# Point defects in crystals that contain silicon: change in volume per atom and distance to the site's neighbours

This table holds change in volume per atom and distance to the site's neighbours for 12 point defects in crystals that contain silicon. The calculations used PET-OMat-S as implemented in UPET.

| crystal | crystal structure | defect | change in volume (%) | mean distance to neighbours (Å) |
|---|---|---|---|---|
| Si7Ge3C4 | R3m | 8.33% P | 3.53 | 2.308 |
| Si5Sn | P3m1 | 20% Ga | 3.41 | 2.468 |
| SiGe | P-6m2 | Sb-doped, cell of 32 atoms | 2.00 | 2.611 |
| NaGaSi2O6 | C2/c | Zn-doped, cell of 40 atoms | 1.50 | 2.131 |
| Ti7Nb3Si6 | P-62m | Sc-doped, cell of 32 atoms | 1.02 | 3.056 |
| Sr3SiO | Pnma | Sn-doped, cell of 40 atoms | 0.93 | 3.475 |
| Si4Ge2SnC3 | P3m1 | 8.33% Ga | 0.76 | 2.224 |
| Si7Ge | R-3m | Al-doped, cell of 32 atoms | 0.63 | 2.563 |
| ZrTi3Mo4Si8 | C2 | Nb-doped, cell of 32 atoms | 0.51 | 2.838 |
| In2SiGeO7 | Cm | Al-doped, cell of 44 atoms | -0.09 | 1.767 |
| CaSi2 | R-3m | Ni-doped, −1.2% biaxial strain in the (0001) plane, cell of 48 atoms | -0.40 | 2.252 |
| Ti3IrSi4 | Pm | Fe-doped, cell of 32 atoms | -0.88 | 2.461 |

The largest distance to the site's neighbours is found for Sn-doped Sr3SiO (3.475 Å), the smallest distance to the site's neighbours for Al-doped In2SiGeO7 (1.767 Å). We see no clear link between the distance to the site's neighbours and the change in volume per atom here.